### Young's modulus, density and Debye temperature for a set of crystals that contain carbon

The values in the table come from SevenNet-l3i5 calculations in SevenNet and give the Young's modulus, density and Debye temperature of 7 crystals that contain carbon.

| crystal | Young's modulus (GPa) | density (g/cm³) | elastic Debye temperature (K) |
|---|---|---|---|
| Ta3AlC (Pm-3m) | 201 | 12.484 | 327 |
| Zr2Hf2CN2 (R3m) | 230 | 9.751 | 413 |
| ZrHfCN (P2/m) | 335 | 9.873 | 524 |
| Zr2HfCN2 (I4/mmm) | 349 | 8.920 | 562 |
| HfCr2CN2 (I4/mmm) | 348 | 8.702 | 602 |
| TiTaNbC3 (I4mm) | 431 | 8.987 | 651 |
| Si7GeC8 (R3m) | 311 | 3.536 | 890 |

Crystals with a higher Debye temperature tend to have a lower density, though the relation is not strict. Compared with Zr2Hf2CN2, ZrHfCN has a higher Debye temperature, 524 K against 413 K, but a density that is higher, 9.873 g/cm³ against 9.751 g/cm³. The density ranges from 3.536 g/cm³ for Si7GeC8 to 12.484 g/cm³ for Ta3AlC.